## Ionisation energy, band gap and mean nearest-neighbour distance for a set of films that contain oxygen

This table holds 9 films that contain oxygen. The ionisation energy, band gap and mean nearest-neighbour distance shown for each were calculated with PBE+D4 in CP2K.

```
crystal           crystal structure                   film  ionisation energy (eV)  band gap (eV)  mean nearest-neighbour distance (Å)
CaSO4(110)                    F-43m                 12.0 Å                    7.26          4.624                                1.625
SiO2(001)                    rutile                  5.4 Å                    8.20          4.484                                1.680
Al2O3(0001)                    R-3c                  8.7 Å                    6.61          5.040                                1.797
KBrO3(11-20)                    R3m                  5.9 Å                    6.55          4.186                                1.915
ZnO(10-10)                        –  8 Å, O at the surface                    5.89          1.001                                1.919
MgO(11-20)                 P6_3/mmc                  5.2 Å                    5.14          2.859                                2.001
Li2In2S3O(11-20)                  –  8 Å, O at the surface                    5.79          2.281                                2.210
Bi2TeO2(101)                 I4/mmm                  3.8 Å                    4.76          0.967                                2.355
Bi2SeO2(101)                 I4/mmm                 11.2 Å                    4.64          1.370                                2.381
```

No crystal in the table has a mean nearest-neighbour distance above that of Bi2SeO2(101) (2.381 Å) or below that of CaSO4(110) (1.625 Å). On the whole, ionisation energy falls as mean nearest-neighbour distance rises in this table, though not in every case. Compare SiO2(001) with CaSO4(110): with mean nearest-neighbour distance values of 1.680 Å and 1.625 Å, the mean nearest-neighbour distance of SiO2(001) is larger. Its ionisation energy, however, is higher, at 8.20 eV against 7.26 eV.